# A table of computed band gap and ionisation energy for films with (11-20) faces

Using r2SCAN+D4 in the unnamed plane-wave code, we computed the band gap and ionisation energy of 7 films with (11-20) faces. The table summarizes these results. All structures had been relaxed with PBE before these calculations.

| crystal | crystal structure | film | band gap (eV) | ionisation energy (eV) |
|---|---|---|---|---|
| Ga5As2P3(11-20) | R3m | 5.9 Å | 0.659 | 5.483 |
| InCuO2(11-20) | P6_3/mmc | 8.4 Å | 0.400 | 4.632 |
| GaInAs2(11-20) | P3m1 | 4.2 Å | 2.019 | 5.655 |
| Al2PN(11-20) | P3m1 | 12.2 Å | 1.167 | 5.152 |
| Mg3ZnO4(11-20) | R-3m | 4.5 Å | 1.095 | 4.474 |
| MgHgTeSe(11-20) | R3m | 11.2 Å | 1.450 | 5.545 |
| CdHgTeS(11-20) | P3m1 | 4.5 Å | 2.082 | 5.843 |

A larger band gap usually goes with a higher ionisation energy in this set. The trend does not hold for Al2PN(11-20) and Ga5As2P3(11-20). Al2PN(11-20) has a band gap of 1.167 eV, which is larger than the 0.659 eV of Ga5As2P3(11-20). Its ionisation energy of 5.152 eV is still lower than the 5.483 eV of Ga5As2P3(11-20). The ionisation energy reaches its maximum of 5.843 eV for CdHgTeS(11-20). Its minimum, 4.474 eV, belongs to Mg3ZnO4(11-20).